Values of static permittivity, birefringence and longitudinal speed of sound are given for 8 crystals of space group R3. All were calculated with PBEsol in VASP 6.6.1.

| crystal | static relative permittivity | birefringence, extraordinary less ordinary index | longitudinal speed of sound (km/s) |
|---|---|---|---|
| TiPbBi2O6 | 42.50 | -0.2242 | 3.57 |
| MgZnSn2O6 | 12.65 | -0.0788 | 6.28 |
| LuYAl2O6 | 16.84 | -0.0766 | 6.92 |
| YGa2InO6 | 16.25 | -0.0741 | 6.50 |
| MgZnGe2O6 | 13.03 | -0.0643 | 7.19 |
| Zr3Si3N8 | 20.68 | -0.0546 | 7.31 |
| MgZnSi2O6 | 11.21 | 0.0000 | 8.67 |
| B6PN5 | 7.78 | 0.0515 | 14.52 |

Where the longitudinal speed of sound is higher, the birefringence is mostly higher as well. An exception is LuYAl2O6: its longitudinal speed of sound is higher than that of YGa2InO6 (6.92 km/s against 6.50 km/s), but its birefringence is lower (-0.0766 against -0.0741).